**Calculated density of states near the Fermi level and net spin moment per atom of crystals of space group P-3m1**

Calculations with WC in FLEUR were carried out for 15 crystals of space group P-3m1. The table gives the resulting density of states near the Fermi level and net spin moment per atom. The crystal structures were relaxed beforehand with PBEsol. The mean atomic mass is derived from the formula alone and does not come from the calculations.

```
crystal	DOS within 0.2 eV of the Fermi level (states/eV per atom)	net moment per atom (μB)	mean atomic mass (u)
NdAuPb	5.50	1.2	182.8
EuAl2Si2	1.09	1.4	52.4
Fe3Co2Pd	1.07	2.0	65.3
Fe2N	1.07	1.1	41.9
Fe3Co2Pt	1.06	2.1	80.1
Fe2Co3Pt	0.90	1.7	80.6
VMnSb2	0.87	1.1	87.4
EuMn2P2	0.84	2.1	64.8
VMnAs2	0.80	0.7	63.9
BaMn2P2	0.72	0.7	61.8
SrMn2P2	0.68	0.7	51.9
CaMn2P2	0.67	0.7	42.4
Fe2Si	0.56	0.7	46.6
Ti2CrN3	0.47	0.3	31.6
Cs2HfVBr6	0.36	0.1	97.5
```

Averaged over the 3 crystals that contain cobalt, the net spin moment per atom is 1.9 μB. For the others the average is 0.9 μB. A larger net spin moment per atom generally goes together with a higher density of states near the Fermi level in this table. Comparing EuMn2P2 with NdAuPb gives a counterexample. The net spin moment per atom is larger for EuMn2P2 (2.1 μB against 1.2 μB), while the density of states near the Fermi level is lower (0.84 states/eV per atom against 5.50 states/eV per atom).